Computed density of states near the Fermi level and work function for a set of films with (001) faces

Every value in the table below is a calculated one: the unnamed code was used with r2SCAN+SOC to obtain the density of states near the Fermi level and work function of 9 films with (001) faces. Before these calculations, the structures had been relaxed with another method, PBEsol.

```
crystal          crystal structure                    film  DOS within 0.2 eV of the Fermi level (states/eV per atom)  work function (eV)
TiNi2Si3(001)                    –  8 Å, Ti at the surface                                                      0.738               3.772
W2C(001)                      Pbcn                  10.4 Å                                                      0.580               3.972
ZrHf2MoPb2(001)               Immm                   7.6 Å                                                      0.538               4.120
RhGe(001)                     Pnma                   9.7 Å                                                      0.499               4.665
NiSi(001)                        –  8 Å, Ni at the surface                                                      0.401               4.432
Ni2PdSi3(001)                    –  8 Å, Pd at the surface                                                      0.393               4.658
WSi2(001)                   I4/mmm                  11.7 Å                                                      0.376               4.591
PtIrSi2(001)                P2_1/m                   6.0 Å                                                      0.346               4.562
HfN(001)                 rock salt                  13.5 Å                                                      0.258               2.126
```

The work function ranges from 2.126 eV for HfN(001) up to 4.665 eV for RhGe(001). If you compare the work function with the density of states near the Fermi level crystal by crystal, no clear trend appears.